# Crystals of space group I4/mmm: volume per atom, formation energy and density

Calculated with MACE-MPA-0 in MACE 0.3.16: volume per atom, formation energy and density for 9 crystals of space group I4/mmm.

```
crystal    volume per atom (Å³)  formation energy (eV/atom)  density (g/cm³)
LiMg2P2                  18.995                     −0.4249            2.054
NdRh2Si2                 17.284                     −1.0998            7.805
Sc2Ga2P3N                16.477                     −0.6833            4.236
CaCu2P2                  15.866                     −0.5834            4.796
Pt3W                     15.528                     −0.2418           20.561
As2SeO2                  14.798                     −0.5458            5.853
Ce2HfO6                  12.651                     −3.5924            8.090
Zr2TiN3                  11.521                     −1.6968            6.542
Fe2Ni3                   11.335                     −0.0523            8.432
```

Sorting by density gives no clear trend in formation energy.